Each row is one of 15 crystals of space group P2/m that contain sulfur, and the columns give the lattice parameter b and net spin moment per atom. The numbers are calculated, using PBE+D3(BJ) as implemented in VASP.

```
crystal      b (Å)  net moment per atom (μB)
VGaSe2S2    3.2807                     0.064
VAlSe2S2    3.2866                     0.051
TiVSe2S2    3.3104                     0.091
VPtS4       3.4043                     0.180
HfVS4       3.4064                     0.169
ZrHfV2S8    3.4123                     0.167
VPtSe2S2    3.4577                     0.198
VSnSe2S2    3.4831                     0.139
VPt3S8      3.5034                     0.098
VBiS4       3.5067                     0.003
NbVSn2S8    3.5087                     0.147
VSn3S8      3.5677                     0.059
Pt3ReSe2S6  3.5722                     0.136
VSn3Se2S6   3.5809                     0.063
LaVS4       3.7018                     0.322
```

The net spin moment per atom is largest for LaVS4 (0.322 μB) and smallest for VBiS4 (0.003 μB). Knowing the lattice parameter b of a crystal here doesn't let you guess its net spin moment per atom. There is no clear pattern between them. VBiS4 and NbVSn2S8 have nearly the same lattice parameter b, 3.5067 Å and 3.5087 Å, but their net spin moment per atom differs clearly: 0.003 μB against 0.147 μB. Whether all of these crystals can be made is not something these calculations show. Some exist only on paper.